Crystals that contain magnesium: birefringence, refractive index, volume per atom and static permittivity

Here we have 6 crystals that contain magnesium, and the table gives their birefringence, refractive index, volume per atom and static permittivity as we calculate them with LDA in Quantum ESPRESSO 7.5.

| crystal | structure | birefringence, extraordinary less ordinary index | long-wavelength refractive index | volume per atom (Å³) | static relative permittivity |
|---|---|---|---|---|---|
| MgTe | zinc blende | 0.00 | 2.38 | 32.25 | 7.86 |
| MgGeN2 | I-42d | 0.08 | 2.24 | 11.48 | 9.03 |
| MgHF | half-Heusler | 0.00 | 1.74 | 9.21 | 10.54 |
| MgBe2N2 | P-3m1 | 0.07 | 2.15 | 7.34 | 11.41 |
| Mg3ZnO4 | P4/mmm | −0.03 | 1.91 | 9.11 | 12.24 |
| MgS | rock salt | 0.00 | 2.37 | 16.87 | 14.34 |

Of all these crystals, MgBe2N2 shows the smallest volume per atom at 7.34 Å³, while MgTe reaches 32.25 Å³, the largest volume per atom here. If we compare any two crystals, the one with the higher refractive index most often has the larger volume per atom as well. MgBe2N2 breaks this: its refractive index is 2.15 against 1.74 for MgHF, so it has the higher refractive index, yet its volume per atom of 7.34 Å³ is smaller than the 9.21 Å³ of MgHF. For MgTe we find a refractive index of 2.38 and a volume per atom of 32.25 Å³. For MgS the refractive index is about the same, 2.37, but the volume per atom is clearly different, 16.87 Å³.